Defect formation energy, outward shift of the neighbours and maximum shift of a host atom of point defects in crystals that contain platinum

For 20 point defects in crystals that contain platinum, the defect formation energy, outward shift of the neighbours and maximum shift of a host atom were obtained from PET-OMat-S calculations in UPET 0.3.1 and are collected in the following table.

```
crystal      crystal structure                                                             defect  defect formation energy (eV)  mean outward shift of neighbours (Å)  max. shift of a host atom (Å)
Li2Ga4PtRh                R-3m                                Rh-on-Li antisite, cell of 32 atoms                        -0.151                                   0.0                           0.05
Ni2PdPtSi4                  Pm                                Ni-on-Pd antisite, cell of 32 atoms                         0.001                                  -0.1                           0.11
PdPtGe                      Pm                  Pt-on-Pd antisite (site 3 of 3), cell of 27 atoms                         0.206                                   0.0                           0.04
Hg4Pt                    Im-3m                                       Hg vacancy, cell of 24 atoms                         0.280                                   0.1                           0.28
PtSb2                     Pa-3                                Sb-on-Pt antisite, cell of 48 atoms                         0.890                                   0.2                           0.23
CdPt3               Cu3Au type                                       Pt vacancy, cell of 31 atoms                         0.979                                   0.0                           0.17
ZnAgPt2                 P4/mmm                                       Pt vacancy, cell of 31 atoms                         1.016                                   0.0                           0.17
Pt4Bi7Sb                    R3                  Pt-on-Bi antisite (site 3 of 3), cell of 24 atoms                         1.152                                  -0.1                           0.27
PtRh                    P4/mmm                                       Pt vacancy, cell of 31 atoms                         1.395                                  -0.1                           0.07
PtBi2                     Pa-3                                       Bi vacancy, cell of 23 atoms                         1.402                                   0.0                           0.37
Zr2PtIr3Si4              P-4m2                  Zr-on-Ir antisite (4-fold site), cell of 40 atoms                         1.515                                   0.2                           0.22
Pt2Ru                     Immm                                       Pt vacancy, cell of 26 atoms                         1.520                                  -0.1                           0.13
NiPt                    P4/mmm                                       Pt vacancy, cell of 31 atoms                         1.687                                  -0.1                           0.06
Al4Ni3Pt                P4/mmm                                Al-on-Pt antisite, cell of 32 atoms                         1.795                                   0.0                           0.09
CaZrPt6                 P4/mmm               Pt vacancy (next to 8 Pt and 4 Zr), cell of 31 atoms                         1.795                                   0.0                           0.06
PtP2                      Pa-3                                        P vacancy, cell of 23 atoms                         2.124                                   0.0                           0.19
Mg3AlPt2                 Fd-3m                                       Al vacancy, cell of 23 atoms                         2.296                                   0.1                           0.11
Pt2W                      Immm                                       Pt vacancy, cell of 26 atoms                         2.478                                   0.0                           0.14
Al2Pt             antifluorite                                       Pt vacancy, cell of 47 atoms                         3.609                                   0.0                           0.04
LaLuPt2Bi2                 R3m  La-on-Pt antisite (next to 4 Bi, 1 La and 3 Lu), cell of 24 atoms                         4.599                                   0.2                           0.29
```

No clear relation between the outward shift of the neighbours and the defect formation energy is apparent in this table. The defect formation energy ranges from -0.151 eV for the Rh-on-Li antisite in Li2Ga4PtRh to 4.599 eV for the La-on-Pt antisite in LaLuPt2Bi2. Averaged over the 3 crystals that contain aluminium, the defect formation energy is 2.567 eV. For the rest of the table, the average is 1.346 eV. All defects are neutral, and their energies refer to atoms exchanged with the pure elements.